Crystals of space group P-3m1: degree of spin polarisation near the Fermi level and net spin moment per atom

For 14 crystals of space group P-3m1, the table reports the degree of spin polarisation near the Fermi level and net spin moment per atom, computed at the WC level in FLEUR. The crystal structures were relaxed beforehand with PBEsol. Unlike the other columns, the mean atomic mass is obtained from the formula alone.

| crystal | degree of spin polarisation (%) | mean atomic mass (u) | net moment per atom (μB) |
|---|---|---|---|
| Cs2HfVBr6 | 84.15 | 97.47 | 0.10 |
| NiRh2 | 11.59 | 88.17 | 0.17 |
| Fe2Si | 58.50 | 46.59 | 0.67 |
| CaMn2P2 | 13.79 | 42.38 | 0.67 |
| BaMn2P2 | 7.00 | 61.83 | 0.72 |
| Pr2SeO2 | 100.00 | 78.56 | 0.80 |
| Co3Pt2 | 37.23 | 113.39 | 1.08 |
| NdAuPb | 88.05 | 182.80 | 1.25 |
| EuAl2Si2 | 85.29 | 52.42 | 1.37 |
| EuZn2Sb2 | 90.49 | 105.25 | 1.39 |
| Fe3Co2Pd | 74.45 | 65.30 | 2.03 |
| Fe3Co2Ni | 76.24 | 57.35 | 2.03 |
| Fe3Co2Pt | 72.94 | 80.08 | 2.05 |
| EuMn2P2 | 37.84 | 64.76 | 2.07 |

No systematic connection between the degree of spin polarisation near the Fermi level and the net spin moment per atom is apparent in these data. Cs2HfVBr6 and EuAl2Si2 have nearly the same degree of spin polarisation near the Fermi level (84.15 % and 85.29 %) but clearly different values of the net spin moment per atom (0.10 μB and 1.37 μB).